The table below lists the distance to the site's neighbours and change in volume per atom of 9 point defects in crystals that contain silicon, calculated with r2SCAN in VASP.

```
crystal      crystal structure                      defect  mean distance to neighbours (Å)  change in volume (%)
SiSn                     I-4m2                     6.67% B                            2.135                -2.841
Si2GeSn                    R3m  Mg-doped, cell of 28 atoms                            2.549                -0.521
TaNbSi4                     P2                    4.17% Al                            2.857                 0.501
Si5Ge                       Cm                    16.7% Sb                            2.581                 1.163
FePdSi4                   R-3m  Ag-doped, cell of 24 atoms                            2.609                 1.323
TiTa2Si3Ge3                 C2                      25% Hf                            2.766                 1.697
SiGeSn2                  P-4m2                    12.5% Sb                            2.852                 2.266
Si                        C2/m  Bi-doped, cell of 32 atoms                            2.684                 2.490
HfSiO4                I4_1/amd  Br-doped, cell of 36 atoms                            2.439                 4.076
```

Distance to the site's neighbours ranges from 2.135 Å for SiSn with 6.67% B up to 2.857 Å for TaNbSi4 with 4.17% Al. In this set, knowing the distance to the site's neighbours of a crystal says little about its change in volume per atom.